For 8 crystals of three elements, the density of states near the Fermi level, degree of spin polarisation near the Fermi level and maximum atomic spin moment given below were obtained from PBEsol calculations performed in GPAW 26.7.0. The calculations used structures previously relaxed with rev-vdW-DF2. The mean atomic mass is not a result of the calculations but follows directly from the chemical formula.

| crystal | structure | mean atomic mass (u) | DOS within 0.2 eV of the Fermi level (states/eV per atom) | degree of spin polarisation (%) | max. spin moment of an atom (μB) |
|---|---|---|---|---|---|
| MnZnO2 | P4mm | 38.08 | 0.243 | 18.9 | 3.4 |
| NbCrTe4 | P2/m | 109.22 | 0.507 | 6.9 | 2.5 |
| VPt2Se6 | P-3m1 | 101.66 | 0.404 | 67.5 | 1.4 |
| Zr2VSe6 | P-3m1 | 78.58 | 0.356 | 57.2 | 1.3 |
| ReSnSe4 | P2/m | 103.47 | 0.680 | 17.0 | 0.6 |
| PtReTe4 | P2/m | 148.62 | 0.669 | 9.9 | 0.5 |
| NiHgO4 | Amm2 | 53.88 | 0.480 | 11.5 | 0.1 |
| CdNiO4 | Amm2 | 39.18 | 0.487 | 9.9 | 0.1 |

Among the entries, the highest density of states near the Fermi level belongs to ReSnSe4, at 0.680 states/eV per atom, and the lowest to MnZnO2, at 0.243 states/eV per atom. Across the table, mean atomic mass and density of states near the Fermi level tend to increase together: crystals with a higher mean atomic mass mostly have a higher density of states near the Fermi level. VPt2Se6 and CdNiO4 run counter to this trend. The mean atomic mass is 101.66 u for VPt2Se6 and 39.18 u for CdNiO4, whereas the density of states near the Fermi level is 0.404 states/eV per atom and 0.487 states/eV per atom, so that the density of states near the Fermi level of VPt2Se6 is lower despite its higher mean atomic mass. For VPt2Se6 and ReSnSe4, the mean atomic mass is almost the same (101.66 u versus 103.47 u), whereas the density of states near the Fermi level differs distinctly (0.404 states/eV per atom versus 0.680 states/eV per atom).